**Computed effective hole mass and band gap for crystals that contain gallium**

Calculations with MS2 in VASP have now been completed for 11 crystals that contain gallium, and the table presents the resulting effective hole mass and band gap. Before the present calculations, r2SCAN had been used to relax the crystal structures. It should be stated that the mean atomic mass follows from the formula alone and is not a calculated quantity.

<table>
<tr><th>crystal</th><th>structure</th><th>mean atomic mass (u)</th><th>hole mass (mₑ)</th><th>band gap (eV)</th></tr>
<tr><td>AlGaIn6N8</td><td>Cm</td><td>56.1</td><td>0.1</td><td>0.314</td></tr>
<tr><td>Al3Ga3Sb4As2</td><td>Cm</td><td>77.2</td><td>0.2</td><td>0.716</td></tr>
<tr><td>Ga2BAsP2</td><td>I-4m2</td><td>47.9</td><td>0.2</td><td>0.873</td></tr>
<tr><td>YScGaN3</td><td>C2/m</td><td>40.9</td><td>0.5</td><td>0.930</td></tr>
<tr><td>AlGa2SbAs2</td><td>Cm</td><td>73.0</td><td>0.2</td><td>0.958</td></tr>
<tr><td>AlGa2In2P5</td><td>R3m</td><td>55.1</td><td>0.3</td><td>1.339</td></tr>
<tr><td>AlGa2As2P</td><td>Cm</td><td>57.9</td><td>0.2</td><td>1.718</td></tr>
<tr><td>AlGa2In2P5</td><td>C222</td><td>55.1</td><td>0.3</td><td>1.768</td></tr>
<tr><td>AlGa2In2P5</td><td>C2</td><td>55.1</td><td>0.3</td><td>1.774</td></tr>
<tr><td>Ga2BiSe4</td><td>P4/nnc</td><td>94.9</td><td>0.9</td><td>2.290</td></tr>
<tr><td>MgAl2Ga2CdO8</td><td>Imm2</td><td>32.7</td><td>2.2</td><td>3.054</td></tr>
</table>

The band gap ranges from 0.314 eV for AlGaIn6N8 to 3.054 eV for MgAl2Ga2CdO8. Crystals with a larger effective hole mass tend to have a larger band gap as well, although the relation is not strict. This does not hold for YScGaN3 and AlGa2As2P. The effective hole mass is 0.5 mₑ for YScGaN3 and 0.2 mₑ for AlGa2As2P, while the band gap is 0.930 eV and 1.718 eV, so the band gap of YScGaN3 is smaller.

Calculations of this type do not indicate whether each of these crystals can be synthesised. Some are known only on paper.